The following table holds the minimum direct gap and electron affinity of 8 films that contain palladium. All values come from calculations with HSE06@PBE in GPAW. We first relax all structures with PBE and then run the calculations on them.

<table>
<tr><th>crystal</th><th>crystal structure</th><th>film</th><th>minimum direct gap (eV)</th><th>electron affinity (eV)</th></tr>
<tr><td>K2PdCl6(111)</td><td>Fm-3m</td><td>23.0 Å</td><td>2.44</td><td>5.44</td></tr>
<tr><td>PdPtS2(100)</td><td>–</td><td>9 Å, S at the surface</td><td>1.14</td><td>5.24</td></tr>
<tr><td>Pd3Pt3Se2S4(100)</td><td>–</td><td>9 Å, Se at the surface</td><td>0.97</td><td>5.18</td></tr>
<tr><td>Na2PdAs2(100)</td><td>Cmcm</td><td>12.0 Å</td><td>1.08</td><td>2.85</td></tr>
<tr><td>Li2PdO2(010)</td><td>Immm</td><td>7.6 Å</td><td>3.18</td><td>2.69</td></tr>
<tr><td>K2PdC2(11-20)</td><td>P-3m1</td><td>7.8 Å</td><td>1.88</td><td>1.98</td></tr>
<tr><td>Sr2PdO3(100)</td><td>Immm</td><td>3.6 Å</td><td>1.86</td><td>1.16</td></tr>
<tr><td>Cs2PdC2(11-20)</td><td>P-3m1</td><td>5.7 Å</td><td>1.91</td><td>0.68</td></tr>
</table>

K2PdCl6(111) has the largest electron affinity in the table (5.44 eV), and Cs2PdC2(11-20) has the smallest electron affinity (0.68 eV). We find no clear connection between the electron affinity and the minimum direct gap here.